For 16 films that contain germanium, the work function and density of states near the Fermi level were calculated with r2SCAN. The calculations were performed with VASP, and the results are collected in the table. The geometries were not relaxed in these calculations but had been optimized earlier with PBE.

| crystal | crystal structure | film | work function (eV) | DOS within 0.2 eV of the Fermi level (states/eV per atom) |
|---|---|---|---|---|
| Zr2SiGe(010) | P2_1/m | 5.8 Å | 3.7 | 0.35 |
| Hf3Ge2(100) | P4/mbm | 3.6 Å | 4.0 | 1.27 |
| LaCu2Ge2(100) | I4/mmm | 6.4 Å | 4.0 | 0.52 |
| CaPd2Ge2(100) | I4/mmm | 6.5 Å | 4.0 | 0.51 |
| MoGe(10-10) | P6/mmm | 15.6 Å | 4.2 | 0.58 |
| Pd2SiGe(010) | Pmc2_1 | 18.8 Å | 4.3 | 0.38 |
| GeBi2Te2S2(10-11) | R-3m | 3.5 Å | 4.4 | 0.28 |
| Co2SiGe(100) | C2/m | 11.6 Å | 4.5 | 0.59 |
| VMoGe4(010) | P2_1/m | 6.9 Å | 4.6 | 0.65 |
| NiPdGe(010) | Amm2 | 11.1 Å | 4.7 | 0.37 |
| CoPtSiGe(100) | P2_1 | 9.6 Å | 4.7 | 0.52 |
| NiGe(100) | Pnma | 8.1 Å | 4.8 | 0.55 |
| NiPtSiGe(100) | P2_1 | 4.9 Å | 4.8 | 0.35 |
| CoNiSiGe(010) | Pmn2_1 | 5.3 Å | 4.8 | 0.99 |
| NiPdSiGe(010) | Pmn2_1 | 5.7 Å | 4.8 | 0.48 |
| MoGe2(101) | I4/mmm | 9.3 Å | 4.9 | 0.52 |

The density of states near the Fermi level is highest for Hf3Ge2(100) (1.27 states/eV per atom) and lowest for GeBi2Te2S2(10-11) (0.28 states/eV per atom). The work function does not follow the density of states near the Fermi level in any clear way for these crystals. The density of states near the Fermi level of CaPd2Ge2(100) is 0.51 states/eV per atom, close to the 0.52 states/eV per atom of MoGe2(101), whereas the work function is 4.0 eV for CaPd2Ge2(100) and 4.9 eV for MoGe2(101).